Calculated mean nearest-neighbour distance and band gap are given for 9 films that contain indium. The calculations were done with PBE in Quantum ESPRESSO.

| crystal | crystal structure | film | mean nearest-neighbour distance (Å) | band gap (eV) |
|---|---|---|---|---|
| GaInP2(11-20) | P3m1 | 6.1 Å | 2.41 | 1.1 |
| InBi(001) | P4/nmm | 5.0 Å | 3.12 | 0.0 |
| GaIn2As2P(11-20) | P3m1 | 6.3 Å | 2.52 | 0.6 |
| In5Au2(111) | – | 8 Å, Au at the surface | 3.00 | 0.0 |
| In4Au(110) | Ccce | 5.7 Å | 2.84 | 0.0 |
| AlGaInP3(010) | Cm | 4.0 Å | 2.35 | 2.0 |
| InP(001) | rock salt | 11.1 Å | 2.72 | 0.0 |
| KIn4(100) | I4/mmm | 9.9 Å | 3.15 | 0.0 |
| In2SbP(11-20) | R3m | 6.7 Å | 2.64 | 0.4 |

The mean nearest-neighbour distance ranges from 2.35 Å for AlGaInP3(010) to 3.15 Å for KIn4(100). The band gap and the mean nearest-neighbour distance tend to move in opposite directions. A larger band gap is mostly found with a smaller mean nearest-neighbour distance.